Calculated density, lattice parameter a and density of states near the Fermi level of crystals of space group P-6m2 that contain nitrogen

Calculations with r2SCAN in GPAW 26.7.0 gave the density, lattice parameter a and density of states near the Fermi level listed here for 20 crystals of space group P-6m2 that contain nitrogen. The mean atomic mass was not a calculated result but followed from the formula.

| crystal | density (g/cm³) | a (Å) | mean atomic mass (u) | DOS within 0.2 eV of the Fermi level (states/eV per atom) |
|---|---|---|---|---|
| WMoN2 | 12.603 | 2.86 | 77 | 0.523 |
| Zr3W2N5 | 10.436 | 2.97 | 71 | 0.238 |
| NbMoN2 | 8.682 | 2.91 | 54 | 0.395 |
| AlInGe4N2 | 5.463 | 3.03 | 58 | 0.269 |
| Cr3W2N5 | 10.949 | 2.79 | 59 | 0.801 |
| ZrTaNb2N4 | 9.780 | 3.00 | 64 | 0.230 |
| ZrHfN2 | 10.451 | 3.16 | 74 | 0.257 |
| Ti4AlInN2 | 5.466 | 3.03 | 45 | 0.471 |
| Na2BrN | 2.808 | 3.99 | 35 | 0.299 |
| Ta4VN5 | 13.490 | 2.91 | 84 | 0.049 |
| W2MoN3 | 13.739 | 2.86 | 84 | 0.534 |
| HfTiN2 | 9.931 | 3.05 | 64 | 0.277 |
| W2Mo3N5 | 11.873 | 2.86 | 73 | 0.580 |
| Nb3MoN4 | 8.541 | 2.95 | 54 | 0.269 |
| NbMo3N4 | 8.898 | 2.87 | 55 | 0.332 |
| Na2IN | 3.205 | 4.17 | 47 | 0.320 |
| ZrTiN2 | 6.433 | 3.07 | 42 | 0.276 |
| AlInSn4N2 | 6.581 | 3.29 | 81 | 0.317 |
| TaW2N3 | 15.745 | 2.89 | 98 | 0.439 |
| Ti4AlCoN2 | 5.143 | 2.95 | 38 | 0.739 |

Crystals with a larger lattice parameter a mostly had a lower density. A counterexample was ZrHfN2 compared with Ti4AlCoN2. Its lattice parameter a of 3.16 Å exceeded the 2.95 Å of Ti4AlCoN2, but its density of 10.451 g/cm³ was higher than the 5.143 g/cm³ of Ti4AlCoN2. The lattice parameter a of NbMo3N4 (2.87 Å) was close to that of TaW2N3 (2.89 Å), yet their density differed clearly, 8.898 g/cm³ against 15.745 g/cm³.